The following table holds calculated mean nearest-neighbour distance and minimum direct gap for 12 crystals that contain zinc. The calculations used PBEsol and were run in the unnamed code. The column of mean atomic mass follows from the chemical formula and was not calculated.

| crystal | mean nearest-neighbour distance (Å) | mean atomic mass (u) | minimum direct gap (eV) |
|---|---|---|---|
| ZnTe (wurtzite) | 2.625 | 96.49 | 1.27 |
| ZnTe (P6_3mc) | 2.625 | 96.49 | 1.25 |
| MgZn3Te4 (P3m1) | 2.644 | 91.36 | 1.28 |
| NaZn2AlTe4 (I-42m) | 2.669 | 86.39 | 1.23 |
| Zn3Te2S (P3m1) | 2.471 | 80.57 | 0.37 |
| Zn3Hg2SeS4 (R3m) | 2.395 | 80.45 | 0.29 |
| Zn5TeSe2S2 (Imm2) | 2.409 | 67.66 | 1.08 |
| Zn2SiSnP4 (I-4) | 2.317 | 50.18 | 1.40 |
| Zn3SnO4 (Cm) | 1.987 | 47.36 | 1.50 |
| Mg2Zn2CdS5 (R3m) | 2.377 | 45.21 | 1.71 |
| Mg5Zn3O8 (R3m) | 2.111 | 27.85 | 2.37 |
| Mg5ZnO6 (Amm2) | 2.010 | 23.57 | 2.93 |

The largest mean nearest-neighbour distance in the table belongs to NaZn2AlTe4, the smallest mean nearest-neighbour distance to Zn3SnO4. As a tendency, the mean atomic mass is higher in those crystals whose mean nearest-neighbour distance is larger.

The tendency does not hold for NaZn2AlTe4 and ZnTe (wurtzite). Although NaZn2AlTe4 has a larger mean nearest-neighbour distance (2.669 Å, compared with 2.625 Å), its mean atomic mass is lower: 86.39 u against 96.49 u. Although the mean nearest-neighbour distance of Zn3Hg2SeS4 (2.395 Å) is close to that of Mg2Zn2CdS5 (2.377 Å), their mean atomic masses differ clearly, at 80.45 u and 45.21 u.